## The elastic constant C12 and transverse speed of sound of crystals of two elements

The following table gathers calculated elastic constant C12 and transverse speed of sound for 14 crystals of two elements. The calculations were performed in UPET at the PET-MAD-S 1.6 level. Unlike the other columns, the mean atomic mass is fixed by the formula alone and was not calculated.

```
crystal	structure	mean atomic mass (u)	C12 (GPa)	transverse speed of sound (km/s)
SiO2	rutile	20.0	176	7.205
Al2O3	R-3c	20.4	150	6.286
Si3C	P3m1	24.1	50	5.136
TiAl3	I4/mmm	32.2	78	5.052
Al7Mo	Pm-3	35.6	43	4.099
TiS2	Fd-3m	37.3	35	3.241
Mg3Sn	Cu3Au type	47.9	26	2.821
Al3Cd	P-6m2	48.3	70	2.126
Ti3Cu	Pm-3n	51.8	80	3.232
InN	zinc blende	64.4	120	2.785
ScAg	CsCl type	76.4	63	2.380
Zn2Ag3	R-3m	90.9	75	1.628
CsI	CsCl type	129.9	5	1.346
SrBi3	Cu3Au type	178.6	43	1.010
```

On the whole, crystals with a higher mean atomic mass have a lower transverse speed of sound, though the tendency is not without exceptions. Compare InN with Al3Cd: the mean atomic mass is higher for InN (64.4 u, against 48.3 u), whereas the transverse speed of sound is higher (2.785 km/s, against 2.126 km/s). At 7.205 km/s, the transverse speed of sound of SiO2 is the highest in the table, whereas that of SrBi3, at 1.010 km/s, is the lowest.